## Calculated density and Fermi velocity of crystals of two elements

Calculations with PBE+SOC in VASP have given us the density and Fermi velocity of 9 crystals of two elements, which are set out in the table below. We list the mean atomic mass only for reference, since it follows from the chemical formula and not from the calculations.

```
crystal     structure  density (g/cm³)  mean atomic mass (u)  mean Fermi velocity (×10⁵ m/s)
In2Au    antifluorite             9.54                142.20                          11.072
ScB2           P6/mmm             3.66                 22.19                           5.985
HfB         rock salt            11.14                 94.65                           6.683
InCu3      Cu3Au type             8.78                 76.36                          11.411
WC            WC type            15.50                 97.93                           4.702
Al3In      Cu3Au type             4.23                 48.94                          12.184
LuB2           P6/mmm             9.71                 65.53                           6.795
GaRu        CsCl type            10.20                 85.40                           4.531
HfRh3      Cu3Au type            13.25                121.81                           4.134
```

As the Fermi velocity becomes higher, the density generally becomes lower, though a few crystals may depart from this pattern. Against this trend, In2Au combines a higher Fermi velocity than ScB2 (11.072 ×10⁵ m/s versus 5.985 ×10⁵ m/s) with a density that is higher (9.54 g/cm³ versus 3.66 g/cm³). Among these crystals, Al3In has the highest Fermi velocity, at 12.184 ×10⁵ m/s, while HfRh3 has the lowest, at 4.134 ×10⁵ m/s. For the rest of the table the mean Fermi velocity is 5.472 ×10⁵ m/s, whereas for the 3 crystals that contain indium it is 11.556 ×10⁵ m/s.